# Exercise on crystals with the Heusler structure that contain gold: elastic constant C12 and density of states near the Fermi level

For this exercise we calculated the elastic constant C12 and density of states near the Fermi level of 6 crystals with the Heusler structure that contain gold with PBEsol, using Quantum ESPRESSO 7.5, and collected the results in the table.

| crystal | C12 (GPa) | DOS within 0.2 eV of the Fermi level (states/eV per atom) |
|---|---|---|
| Cd2AgAu | 111 | 0.244 |
| CuAu2Sn | 124 | 0.267 |
| HfInAu2 | 142 | 0.311 |
| ZrInAu2 | 137 | 0.344 |
| HfZnAu2 | 156 | 0.405 |
| TiInAu2 | 143 | 0.588 |

Of the crystals in the table, TiInAu2 has the highest density of states near the Fermi level, 0.588 states/eV per atom, and Cd2AgAu has the lowest, 0.244 states/eV per atom. Compare the elastic constant C12 with the density of states near the Fermi level: where one is higher, the other is usually higher too. Compare HfInAu2 with ZrInAu2. Although HfInAu2 has the higher elastic constant C12 of the two (142 GPa against 137 GPa), its density of states near the Fermi level of 0.311 states/eV per atom is lower than the 0.344 states/eV per atom of ZrInAu2. Averaged over the 3 crystals that contain indium, the density of states near the Fermi level is 0.414 states/eV per atom. For the remaining crystals the average is 0.305 states/eV per atom.